Here are 9 crystals that contain yttrium with their formation energy and heat capacity at 300 K. The values come from PBEsol calculations run in VASP. The mean atomic mass column comes straight from the formula, not from the calculations.

| crystal | structure | formation energy (eV/atom) | mean atomic mass (u) | isobaric heat capacity at 300 K (J/(K·mol of atoms)) |
|---|---|---|---|---|
| YOF | R-3m | -3.98 | 41.3 | 21.1 |
| YP | rock salt | -1.68 | 59.9 | 23.1 |
| YGe | Cmcm | -0.97 | 80.8 | 24.5 |
| Y4Bi3As | Pm-3m | -1.06 | 132.2 | 24.7 |
| LaY3Se4 | Pm-3m | -1.87 | 90.2 | 24.9 |
| Y3AgIr2 | P-3m1 | -0.67 | 126.5 | 24.9 |
| Y3Mg2Tl | P-3m1 | -0.25 | 86.6 | 25.0 |
| Y3CuAu2 | P-3m1 | -0.65 | 120.7 | 25.4 |
| YIn3 | Cu3Au type | -0.49 | 108.3 | 25.4 |

Going up in formation energy, the heat capacity at 300 K mostly goes up as well: a higher formation energy tends to come with a higher heat capacity at 300 K. A case that breaks the pattern is YGe. Its formation energy is higher than that of LaY3Se4 (-0.97 eV/atom vs. -1.87 eV/atom), and still its heat capacity at 300 K is lower, 24.5 J/(K·mol of atoms) against 24.9 J/(K·mol of atoms) for LaY3Se4.